**Calculated density and volume per atom for a set of crystals of space group P4/nmm**

Here we give the density and volume per atom for 10 crystals of space group P4/nmm. These are calculated values, obtained with PBE in the unnamed code. The mean atomic mass depends only on the formula, so it is not a result of the calculations.

| crystal | density (g/cm³) | mean atomic mass (u) | volume per atom (Å³) |
|---|---|---|---|
| La2O | 5.66 | 97.9 | 28.7 |
| ZrSnI | 6.66 | 112.3 | 28.0 |
| In6As | 6.48 | 109.1 | 28.0 |
| BaMgSbF | 4.74 | 75.6 | 26.5 |
| Cd2Se | 6.54 | 101.3 | 25.7 |
| CaBeRh | 4.15 | 50.7 | 20.3 |
| Ta2F | 10.55 | 127.0 | 20.0 |
| LaPt3P | 13.39 | 151.0 | 18.7 |
| GdIrF | 11.04 | 122.8 | 18.5 |
| MgZn4O | 6.01 | 50.3 | 13.9 |

At the two ends of the density range stand LaPt3P, at the top with 13.39 g/cm³, and CaBeRh, at the bottom with 4.15 g/cm³. On the whole, the higher the density, the higher the mean atomic mass. Compare MgZn4O and BaMgSbF. The density of MgZn4O (6.01 g/cm³) is higher than that of BaMgSbF (4.74 g/cm³), but the mean atomic mass of MgZn4O (50.3 u) is lower than that of BaMgSbF (75.6 u). The lower density of BaMgSbF despite its heavier atoms comes from the room they occupy. Each atom takes up 26.5 Å³, compared with 13.9 Å³ in MgZn4O.